# Effective electron mass and band gap of crystals that contain caesium

This entry covers 15 crystals that contain caesium. Their effective electron mass and band gap come from PBE calculations run in CP2K 2026.2. The structures used here come from an earlier relaxation with PBEsol.

```json
[
  {"crystal": "CsO (Immm)", "electron mass (mₑ)": 0.498, "band gap (eV)": 1.746},
  {"crystal": "CsSbO2 (C2/c)", "electron mass (mₑ)": 0.954, "band gap (eV)": 2.425},
  {"crystal": "Cs4NaLiSb2Cl12 (I4/mmm)", "electron mass (mₑ)": 0.228, "band gap (eV)": 1.039},
  {"crystal": "CsRbNiF6 (F-43m)", "electron mass (mₑ)": 3.911, "band gap (eV)": 1.821},
  {"crystal": "Cs4SnPb3F12 (Im-3m)", "electron mass (mₑ)": 0.382, "band gap (eV)": 2.187},
  {"crystal": "CsPbIBr2 (Amm2)", "electron mass (mₑ)": 0.313, "band gap (eV)": 1.625},
  {"crystal": "Cs2HfS3 (P2_1/m)", "electron mass (mₑ)": 0.689, "band gap (eV)": 1.526},
  {"crystal": "Cs2Sn2Pb2O7 (P-3)", "electron mass (mₑ)": 0.972, "band gap (eV)": 2.951},
  {"crystal": "Cs2LiVO4 (Cmc2_1)", "electron mass (mₑ)": 3.683, "band gap (eV)": 4.020},
  {"crystal": "Cs2Pb2Br3Cl3 (Pmmm)", "electron mass (mₑ)": 0.188, "band gap (eV)": 1.446},
  {"crystal": "CsRbSn2Pb2O7 (P3)", "electron mass (mₑ)": 0.881, "band gap (eV)": 2.894},
  {"crystal": "CsRbSnI3Br3 (C2)", "electron mass (mₑ)": 0.234, "band gap (eV)": 0.304},
  {"crystal": "CsRbPtI6 (F-43m)", "electron mass (mₑ)": 0.324, "band gap (eV)": 0.369},
  {"crystal": "Cs4Sn3PbF12 (Im-3m)", "electron mass (mₑ)": 0.345, "band gap (eV)": 1.647},
  {"crystal": "Cs6BrCl3O (R-3c)", "electron mass (mₑ)": 0.388, "band gap (eV)": 2.271}
]
```

Crystals with a larger effective electron mass mostly have a larger band gap as well. It does not hold for CsRbNiF6 and CsRbSn2Pb2O7. Here the crystal with the larger effective electron mass, CsRbNiF6 (3.911 mₑ against 0.881 mₑ), is also the one whose band gap is smaller (1.821 eV against 2.894 eV). Cs2HfS3 and Cs4SnPb3F12 are a further exception. Cs2HfS3 has the larger effective electron mass (0.689 mₑ against 0.382 mₑ), yet its band gap is smaller (1.526 eV against 2.187 eV).